For 11 crystals that contain germanium, we calculated the density of states near the Fermi level, volume per atom and density with SCAN, running VASP 6.6.1. Here is what came out. The mean atomic mass in the table follows from the formula alone, so no calculation was needed for it. Whether all of these crystals can be made is not something these calculations tell us, and some are known only on paper.

| crystal | DOS within 0.2 eV of the Fermi level (states/eV per atom) | volume per atom (Å³) | mean atomic mass (u) | density (g/cm³) |
|---|---|---|---|---|
| Ge3Sn (P3m1) | 0.07 | 25.8 | 84.1 | 5.406 |
| LiGe (Immm) | 0.16 | 19.3 | 39.8 | 3.424 |
| GeSn2Pb3 (P3m1) | 0.18 | 35.8 | 155.3 | 7.195 |
| GeSn2Pb (P3m1) | 0.19 | 33.2 | 129.3 | 6.468 |
| Pd6SiGe2 (P-6) | 0.20 | 14.6 | 90.2 | 10.235 |
| NiPtSiGe (Pm) | 0.32 | 13.9 | 88.6 | 10.586 |
| TiPtSiGe (Pmn2_1) | 0.35 | 15.6 | 85.9 | 9.166 |
| InGe (CsCl type) | 0.47 | 21.9 | 93.7 | 7.099 |
| SrPd2Ge2 (I4/mmm) | 0.51 | 19.7 | 89.1 | 7.526 |
| TiPdGe (P4/nmm) | 0.73 | 15.7 | 75.6 | 7.993 |
| Ca6SiGeN2 (Fm-3m) | 0.77 | 21.9 | 36.9 | 2.793 |

- On the whole, the volume per atom goes down as the density goes up, although some crystals may not fit the trend.
- GeSn2Pb3 and LiGe go against this. The density of GeSn2Pb3 is higher (7.195 g/cm³ versus 3.424 g/cm³), but its volume per atom, 35.8 Å³, is larger than the 19.3 Å³ of LiGe.
- GeSn2Pb3 ends up denser than LiGe despite its larger volume per atom, because its mean atomic mass is 155.3 u while that of LiGe is 39.8 u. The extra mass is enough to account for the difference.
- A further exception is GeSn2Pb compared with Ca6SiGeN2. Although the density of GeSn2Pb is higher (6.468 g/cm³ versus 2.793 g/cm³), its volume per atom is larger (33.2 Å³ versus 21.9 Å³).
- Although the atoms of GeSn2Pb take up more room than those of Ca6SiGeN2, GeSn2Pb is denser. Its mean atomic mass of 129.3 u, compared with 36.9 u for Ca6SiGeN2, more than makes up for the larger volume, and that is the whole explanation.
- GeSn2Pb3 comes out on top for volume per atom with 35.8 Å³, while NiPtSiGe sits at the bottom with 13.9 Å³.
- With a density of 7.195 g/cm³ for GeSn2Pb3 and 7.099 g/cm³ for InGe, the two are close, yet the volume per atom is 35.8 Å³ for GeSn2Pb3 and 21.9 Å³ for InGe.
- The 3 crystals that contain tin have a mean volume per atom of 31.6 Å³, compared with 17.8 Å³ for the rest.